Listed below are 8 point defects in crystals that contain aluminium. For each, the distance to the site's neighbours and change in volume per atom were obtained by calculation with CHGNet 0.3.0 in the chgnet package.

```
crystal     crystal structure                      defect  mean distance to neighbours (Å)  change in volume (%)
ScAlO3                    R3c                    12.5% Zr                             2.10                 3.325
AlGa2In2P5                R3m  Ru-doped, cell of 30 atoms                             2.28                -1.367
AlPt                    P2_13  Ni-doped, cell of 64 atoms                             2.57                -0.514
AlCo                CsCl type                      25% Ni                             2.48                 0.535
InAlN2                   P3m1                    16.7% Cd                             2.24                 0.191
CaAl2Si2                P-3m1  In-doped, cell of 30 atoms                             2.76                 1.776
Al2BP3                   P3m1                    16.7% Se                             2.51                 1.888
Sc3AlInN5                  Cm  Ga-doped, cell of 30 atoms                             2.23                -0.534
```

With respect to the distance to the site's neighbours, the extremes are In-doped CaAl2Si2 at 2.76 Å and ScAlO3 with 12.5% Zr at 2.10 Å. Within this table, the change in volume per atom and the distance to the site's neighbours show no clear relation.